For this numerical experiment the density of states near the Fermi level and change in volume per atom of 6 point defects in crystals that contain gallium were calculated with r2SCAN, using VASP 6.6.1, and the results are collected in the following table.

| crystal | crystal structure | defect | DOS within 0.4 eV of the Fermi level (states/eV per atom) | change in volume (%) |
|---|---|---|---|---|
| GaIn2BiP2 | P3m1 | Si-doped, cell of 24 atoms | 0.103 | −2.8 |
| Ga2SbAs | R3m | Si-doped, cell of 32 atoms | 0.109 | −2.1 |
| Ca3Ga8 | Immm | 12.5% Zn | 0.314 | −1.4 |
| GaMo3 | Pm-3n | 25% Zn | 0.415 | −0.1 |
| Nb3Ga | Pm-3n | 12.5% Al | 1.184 | 0.0 |
| LiGa2Ni | Heusler | Cu-doped, cell of 32 atoms | 0.236 | 1.0 |

Crystals with a larger change in volume per atom tend to have a higher density of states near the Fermi level as well, although the trend is not strict. One pair that departs from this trend is Cu-doped LiGa2Ni and GaMo3 with 25% Zn. Although the change in volume per atom of Cu-doped LiGa2Ni is larger (1.0 % compared with −0.1 %), its density of states near the Fermi level of 0.236 states/eV per atom is lower than the 0.415 states/eV per atom found for GaMo3 with 25% Zn. At the upper end of the density of states near the Fermi level values stands Nb3Ga with 12.5% Al with 1.184 states/eV per atom, and at the lower end stands Si-doped GaIn2BiP2 with 0.103 states/eV per atom.